Crystals of space group R-3m: volume per atom and density

For 20 crystals of space group R-3m we compute the volume per atom and density with PBE, using the unnamed plane-wave code, and collect the results in the table below. The calculations do not produce the mean atomic mass. We obtain it from the formula.

| crystal | volume per atom (Å³) | density (g/cm³) | mean atomic mass (u) |
|---|---|---|---|
| Ca | 42.19 | 1.58 | 40.08 |
| Bi | 36.81 | 9.43 | 208.98 |
| AlGa2Sb3 | 26.21 | 5.61 | 88.62 |
| Cd2Sn | 25.15 | 7.56 | 114.51 |
| NaSe3 | 24.61 | 4.38 | 64.98 |
| Sn3P2 | 24.47 | 5.67 | 83.62 |
| Sn5H | 24.07 | 6.84 | 99.09 |
| Sb2As3 | 24.00 | 6.48 | 93.66 |
| Hf3SnS8 | 23.88 | 5.28 | 75.89 |
| Ge2Sn | 22.34 | 6.54 | 87.99 |
| Mg3CdSe4 | 21.61 | 4.81 | 62.65 |
| NbSn | 20.38 | 8.62 | 105.81 |
| KF | 19.85 | 2.43 | 29.05 |
| Li7Sb | 18.89 | 1.87 | 21.29 |
| CdMo2 | 18.37 | 9.17 | 101.44 |
| Zn4As3O | 17.65 | 5.91 | 62.79 |
| CdF | 16.37 | 6.67 | 65.70 |
| Ga3O2 | 15.71 | 5.10 | 48.23 |
| BiO5 | 14.89 | 5.37 | 48.16 |
| Be2Rh | 10.72 | 6.25 | 40.31 |

The density spans a range from 1.58 g/cm³ for Ca to 9.43 g/cm³ for Bi. The mean atomic mass and the density largely move together: where the mean atomic mass is higher, the density is usually higher too. One exception concerns NaSe3 and Be2Rh: NaSe3 has the higher mean atomic mass, 64.98 u compared with 40.31 u, but its density, 4.38 g/cm³, is lower than the 6.25 g/cm³ of Be2Rh. Although the atoms of NaSe3 weigh more than those of Be2Rh, NaSe3 has the lower density. Its atoms occupy more space, 24.61 Å³ against 10.72 Å³, and this outweighs their greater mass. A comparison of AlGa2Sb3 with CdF gives one more exception. The mean atomic mass is higher for AlGa2Sb3 (88.62 u) than for CdF (65.70 u), but the density is lower for AlGa2Sb3 (5.61 g/cm³) than for CdF (6.67 g/cm³). AlGa2Sb3 is less dense than CdF even though its atoms are heavier. The reason lies in the room they take up: the volume per atom is 26.21 Å³ for AlGa2Sb3 against 16.37 Å³ for CdF, and density is mean atomic mass divided by volume per atom. For Ca the mean atomic mass is 40.08 u, for Be2Rh it is 40.31 u, almost the same. The density, in contrast, differs clearly: 1.58 g/cm³ and 6.25 g/cm³.